Calculated values (PBE+D3(BJ), GPAW 26.7.0) of the formation energy, lattice parameter a, Fermi velocity and density are listed for 7 crystals of space group P3m1 that contain fluorine.

| crystal | formation energy (eV/atom) | a (Å) | mean Fermi velocity (×10⁵ m/s) | density (g/cm³) |
|---|---|---|---|---|
| TaNF | −1.364 | 3.1625 | 2.227 | 8.828 |
| TaAsF | −1.010 | 2.8952 | 7.156 | 9.466 |
| YAgNF | −0.983 | 4.0014 | 2.483 | 5.749 |
| TaPF | −0.975 | 3.2328 | 3.757 | 7.847 |
| TaSbF | −0.854 | 3.0357 | 5.914 | 9.777 |
| AlAgNF | −0.187 | 3.5101 | 3.199 | 4.474 |
| InAgNF | 0.023 | 3.6848 | 3.644 | 5.931 |

Density and lattice parameter a mostly run opposite: a higher density usually means a smaller lattice parameter a. This does not hold for YAgNF and AlAgNF. The density of YAgNF, 5.749 g/cm³, exceeds the 4.474 g/cm³ of AlAgNF, but the lattice parameter a of YAgNF is larger: 4.0014 Å against 3.5101 Å. Down the group, the lattice parameter a has no steady direction: TaNF 3.1625 Å, TaPF 3.2328 Å, TaAsF 2.8952 Å, TaSbF 3.0357 Å.

The calculations say nothing about whether every one of these crystals can be made. Some have only been described on paper.